Here we compare 8 films with (010) faces in terms of their ionisation energy, surface energy, minimum direct gap and mean nearest-neighbour distance. The values were computed with r2SCAN, using the unnamed code.

| crystal | crystal structure | film | ionisation energy (eV) | surface energy (J/m²) | minimum direct gap (eV) | mean nearest-neighbour distance (Å) |
|---|---|---|---|---|---|---|
| MgSc2GeO6(010) | P2_1/c | 10.6 Å | 6.7 | 1.60 | 3.62 | 1.92 |
| TlAgSe(010) | Pnma | 4.6 Å | 4.0 | 0.26 | 1.17 | 2.72 |
| SrN6(010) | Fddd | 8.6 Å | 5.7 | 0.40 | 4.06 | 1.38 |
| MgHgS2(010) | Cm | 8.2 Å | 6.4 | 0.44 | 2.20 | 2.42 |
| InBiS2(010) | P2_1/m | 11.1 Å | 5.3 | 0.29 | 0.84 | 2.57 |
| Mg2Zn4Te3S3(010) | Cm | 18.5 Å | 5.5 | 0.16 | 1.87 | 2.41 |
| AlGaIn4As6(010) | Cm | 6.3 Å | 5.1 | 0.66 | 1.00 | 2.54 |
| Sn2Te5(010) | C2/m | 4.3 Å | 5.1 | 0.25 | 1.28 | 2.78 |

Crystals with a larger mean nearest-neighbour distance mostly show a smaller minimum direct gap, even if a few do not follow this pattern. A counterexample is provided by Sn2Te5(010) and InBiS2(010). With a mean nearest-neighbour distance of 2.78 Å, Sn2Te5(010) lies above InBiS2(010) at 2.57 Å, but its minimum direct gap, at 1.28 eV, is larger than the 0.84 eV found for InBiS2(010). Of the crystals in the table, SrN6(010) has the largest minimum direct gap, at 4.06 eV, and InBiS2(010) the smallest, at 0.84 eV.